## Calculated minimum direct gap, mean nearest-neighbour distance and formation energy across crystals that contain gallium

Calculations with r2SCAN in the unnamed code supply the minimum direct gap, mean nearest-neighbour distance and formation energy of 10 crystals that contain gallium, which the following table sets side by side. The formula alone fixes the mean atomic mass, so this column is not a computed result.

```
crystal      structure  minimum direct gap (eV)  mean nearest-neighbour distance (Å)  formation energy (eV/atom)  mean atomic mass (u)
AlGa2N3             R3                    3.095                                1.912                      -0.976                    35
AlGaIn4As6          Cm                    0.504                                2.518                      -0.433                    84
GaIn5SbP5         Pmm2                    0.457                                2.548                      -0.328                    77
Ga2O3             Pbcn                    3.415                                1.935                      -2.010                    37
Ga3InSbP3         Pmm2                    0.509                                2.441                      -0.353                    67
Al2GaIn2N5         R3m                    1.087                                1.946                      -0.698                    42
HfTiGaCuO6          R3                    1.220                                1.938                      -2.583                    46
AlGa4P4N           R3m                    0.602                                2.229                      -0.489                    44
YGaN2             R-3m                    2.370                                2.256                      -0.951                    47
AlGa2In3Sb6       C222                    0.310                                2.718                      -0.230                   103
```

Sort the crystals by minimum direct gap, and their mean nearest-neighbour distances mostly run the other way. With a minimum direct gap of 2.370 eV, YGaN2 outranks Al2GaIn2N5 at 1.087 eV. Its mean nearest-neighbour distance, however, comes out larger: 2.256 Å for YGaN2 against 1.946 Å for Al2GaIn2N5. No crystal here has a minimum direct gap above that of Ga2O3, 3.415 eV, and none falls below that of AlGa2In3Sb6, 0.310 eV. The 5 crystals that contain indium have a mean minimum direct gap of 0.573 eV, while the others average 2.140 eV.